For 10 crystals that contain manganese, the net spin moments per atom were calculated with vdW-DF-cx using SIESTA 5.4.2. The results are tabulated below. Structure relaxation had been done earlier with PBEsol. Mean atomic masses were taken from the chemical formulas, not from the calculations.

| crystal | structure | net moment per atom (μB) | mean atomic mass (u) |
|---|---|---|---|
| MnPtSb | I-4m2 | 0.00 | 124 |
| MnIr | C2/m | 0.00 | 124 |
| HfMnGe | P-62m | 0.65 | 102 |
| Mn2GaInNi4 | R-3m | 1.01 | 66 |
| MnFeCoNi | Pmm2 | 0.88 | 57 |
| La2MnCdO6 | R-3 | 0.30 | 54 |
| MnS | Cmc2_1 | 0.00 | 43 |
| MnFe7B4 | Cmm2 | 0.97 | 41 |
| Li2Mn3NiO8 | R3m | 0.49 | 26 |
| Li2Mn3FeO8 | R3m | 0.27 | 26 |

Averaged over the 3 crystals that contain nickel, the net spin moment per atom was 0.79 μB, against 0.31 μB for the rest. Across the entries, the net spin moment per atom and the mean atomic mass varied without a clear pattern between them.